**Maximum gap near the Fermi level and maximum atomic spin moment of point defects in crystals that contain gallium**

The table lists maximum gap near the Fermi level and maximum atomic spin moment for 9 point defects in crystals that contain gallium. All values were calculated at the PBE level with VASP 6.6.1. Input structures: relaxed with PBEsol.

```
crystal     crystal structure                                      defect  max. gap near the Fermi level (eV)  max. spin moment of an atom (μB)
ScGa2InO6               P-3m1                Ga vacancy, cell of 29 atoms                                 2.1                               0.4
ScAl3Ga2N6                 Cm  Ga vacancy (site 1 of 2), cell of 35 atoms                                 2.4                               0.4
Al2GaN3                Cmc2_1  Al vacancy (site 1 of 2), cell of 47 atoms                                 2.5                               0.4
GaInCdO4                  R3m                In vacancy, cell of 27 atoms                                 0.9                               0.4
ScGaIn2O6                  R3  In vacancy (site 2 of 2), cell of 39 atoms                                 2.5                               0.4
GaF3                     R-3c                 F vacancy, cell of 31 atoms                                 3.8                               0.2
GaAlN2                     Cm                  Cd-doped, cell of 36 atoms                                 2.3                               0.1
Al3GaO6                    R3                  Cd-doped, cell of 40 atoms                                 4.2                               0.1
GaInCu2O4               P-3m1                  Hg-doped, cell of 32 atoms                                 0.3                               0.1
```

Across the listed crystals, maximum gap near the Fermi level and maximum atomic spin moment vary without a clear connection.